Table of net spin moment per atom and density of states near the Fermi level for crystals of space group P-3m1

This page collects the net spin moment per atom and density of states near the Fermi level of 8 crystals of space group P-3m1, as calculated with AM05 in VASP 6.6.1. The crystal structures were relaxed beforehand with PBEsol.

```json
[
  {"crystal": "Ba2VSiS6", "net moment per atom (μB)": 0.10, "DOS within 0.2 eV of the Fermi level (states/eV per atom)": 0.4},
  {"crystal": "Ti2CrN3", "net moment per atom (μB)": 0.32, "DOS within 0.2 eV of the Fermi level (states/eV per atom)": 0.5},
  {"crystal": "CrFeTe2", "net moment per atom (μB)": 1.00, "DOS within 0.2 eV of the Fermi level (states/eV per atom)": 0.5},
  {"crystal": "VMnP2", "net moment per atom (μB)": 0.29, "DOS within 0.2 eV of the Fermi level (states/eV per atom)": 0.8},
  {"crystal": "VMnAs2", "net moment per atom (μB)": 0.67, "DOS within 0.2 eV of the Fermi level (states/eV per atom)": 0.8},
  {"crystal": "VMnSb2", "net moment per atom (μB)": 1.03, "DOS within 0.2 eV of the Fermi level (states/eV per atom)": 0.9},
  {"crystal": "Co3Pt2", "net moment per atom (μB)": 1.08, "DOS within 0.2 eV of the Fermi level (states/eV per atom)": 1.0},
  {"crystal": "MnFe3Co2", "net moment per atom (μB)": 2.10, "DOS within 0.2 eV of the Fermi level (states/eV per atom)": 1.0}
]
```

Taking only the 4 crystals that contain manganese, the mean density of states near the Fermi level is 0.9 states/eV per atom. For the others it is 0.6 states/eV per atom. There is a general tendency here: where the density of states near the Fermi level is higher, the net spin moment per atom is usually larger as well. Comparing VMnP2 and CrFeTe2 shows an exception. The density of states near the Fermi level is higher for VMnP2 (0.8 states/eV per atom) than for CrFeTe2 (0.5 states/eV per atom). The net spin moment per atom, however, is smaller for VMnP2 (0.29 μB) than for CrFeTe2 (1.00 μB).